For 11 crystals that contain tellurium, the table gives effective hole mass and effective electron mass. The values come from r2SCAN+rVV10 calculations that I run in VASP. These values use structures that I first relax with PBE. The column with the mean atomic mass needs no calculation beyond the formula.

| crystal | hole mass (mₑ) | mean atomic mass (u) | electron mass (mₑ) |
|---|---|---|---|
| CdPbTe2 (P3m1) | 0.511 | 144 | 0.327 |
| CdPb3Te3S (Pmm2) | 0.529 | 144 | 0.447 |
| CdTe (wurtzite) | 0.229 | 120 | 0.085 |
| MnCdTe2 (P3m1) | 0.256 | 106 | 0.101 |
| ZnCd2Te2Se (P3m1) | 0.218 | 104 | 0.090 |
| MgCd2Te2Se (P3m1) | 0.285 | 97 | 0.115 |
| Cd2TeS (Cm) | 0.267 | 96 | 0.105 |
| BeCd2Te2Se (P3m1) | 0.277 | 95 | 0.123 |
| K2TeBr6 (Fm-3m) | 1.664 | 76 | 0.424 |
| Mg3CdTe3S (Pmm2) | 0.566 | 75 | 0.206 |
| Mg3TeSeS (P3m1) | 0.498 | 52 | 0.234 |

- The effective hole mass ranges from 0.218 mₑ for ZnCd2Te2Se up to 1.664 mₑ for K2TeBr6.
- The effective hole mass and the effective electron mass mostly go together. A larger effective hole mass usually comes with a larger effective electron mass.
- Against this tendency, Mg3CdTe3S has a larger effective hole mass than CdPbTe2 (0.566 mₑ against 0.511 mₑ) and yet a smaller effective electron mass (0.206 mₑ against 0.327 mₑ).